# Computed bulk modulus and volume per atom for crystals that contain scandium

Below are 10 crystals that contain scandium. The bulk modulus and volume per atom shown for them are SevenNet-l3i5+D3(BJ) results from SevenNet 0.13.0.

```
crystal,structure,bulk modulus (GPa),volume per atom (Å³)
Sc2AlN3,Immm,206,10.35
ScAlCu2O4,C2/m,156,11.35
Sc4GeO8,C2/m,124,12.05
YScTa2O8,P2,132,12.31
Gd3YSc4O12,Pm,164,12.46
ScTaNbAlO8,Cm,170,12.97
GdScF6,P-3m1,94,13.88
ScAuO2,R-3m,138,13.89
La5ScO9,R3,88,15.74
ScTaCl8,P2,12,26.60
```

- ScTaCl8 has the largest volume per atom here, 26.60 Å³. Sc2AlN3 has the smallest, 10.35 Å³.
- The bulk modulus and the volume per atom tend to go opposite ways. A higher bulk modulus usually comes with a smaller volume per atom. There can be exceptions.
- Not every pair follows this. For ScTaNbAlO8, the bulk modulus is 170 GPa, above the 124 GPa of Sc4GeO8. But the volume per atom of ScTaNbAlO8 is 12.97 Å³, which is larger than the 12.05 Å³ of Sc4GeO8.
- Now split the table. 3 crystals contain tantalum. Their mean volume per atom is 17.29 Å³. The others average 12.82 Å³.

Calculations like these do not tell us whether all of these crystals can be made. Some of them exist only on paper.